### Point defects in crystals that contain mercury, outward shift of the neighbours and defect formation energy

The table lists outward shift of the neighbours and defect formation energy for 12 point defects in crystals that contain mercury, all computed with PET-MAD-S 1.6+D3(BJ) in UPET.

```
crystal	crystal structure	defect	mean outward shift of neighbours (Å)	defect formation energy (eV)
ZnCd2HgS4	P3m1	S vacancy (next to 1 Cd and 3 Hg), cell of 31 atoms	-0.32	1.72
Hg2TeSe	R3m	Se vacancy, cell of 27 atoms	-0.18	1.36
ZnCd2HgTe4	P3m1	Hg-on-Zn antisite, cell of 32 atoms	0.14	0.61
CdHgSeS	P3m1	Cd vacancy, cell of 35 atoms	-0.17	3.20
Cd4Hg2Se5S	Cm	Cd vacancy (site 3 of 4), cell of 35 atoms	-0.23	3.26
Hg2SeS	P-4m2	Hg-on-Se antisite, cell of 32 atoms	-0.03	1.60
Cd5HgTe6	P3m1	Te-on-Cd antisite (site 2 of 5), cell of 36 atoms	0.15	2.50
ZnHgSeS	P3m1	S-on-Se antisite (next to 4 Zn), cell of 32 atoms	-0.07	-0.28
CdHgI4	P-4m2	Cd vacancy, cell of 23 atoms	-0.31	3.35
CdHg3Te4	R3m	Hg vacancy (site 1 of 3), cell of 31 atoms	-0.29	1.49
ZnHg4Te5	R3m	Hg vacancy (site 3 of 4), cell of 29 atoms	-0.32	1.37
CuAgHgGeTe4	I-4	Ag vacancy, cell of 31 atoms	-0.24	0.31
```

There is no clear relation between the outward shift of the neighbours and the defect formation energy in this table.